We calculated the volume per atom and elastic constant C44 of 13 crystals that contain phosphorus. The method was WC. The program was GPAW. The results are collected in the table below.

```
crystal      structure  volume per atom (Å³)  C44 (GPa)
Al3AsP2           P3m1                 21.27         38
NbP             I4_1md                 15.62        111
AlP           wurtzite                 20.50         36
Na3P         ReO3 type                 41.11          2
InP        zinc blende                 25.34         43
Al3AsP2          I-4m2                 21.27         56
ScPdP     half-Heusler                 17.44         62
AlB2AsP2         I-4m2                 15.00         99
InP           wurtzite                 25.27         26
CuSnPF          P4/mmm                 16.90         20
ZrCoP     half-Heusler                 15.01         83
BP            wurtzite                 11.57        134
BP         zinc blende                 11.57        188
```

The elastic constant C44 and the volume per atom tend to move in opposite directions. Where the elastic constant C44 is higher, the volume per atom is usually smaller. A few crystals may not follow this. Here is one exception. The elastic constant C44 of InP (zinc blende) is 43 GPa, and that of CuSnPF is 20 GPa. So InP (zinc blende) has the higher elastic constant C44. But the volume per atom of InP (zinc blende) is larger: 25.34 Å³, compared with 16.90 Å³ for CuSnPF. The table contains 3 crystals that contain boron. For these, the mean elastic constant C44 comes to 140 GPa. For all others it comes to 48 GPa.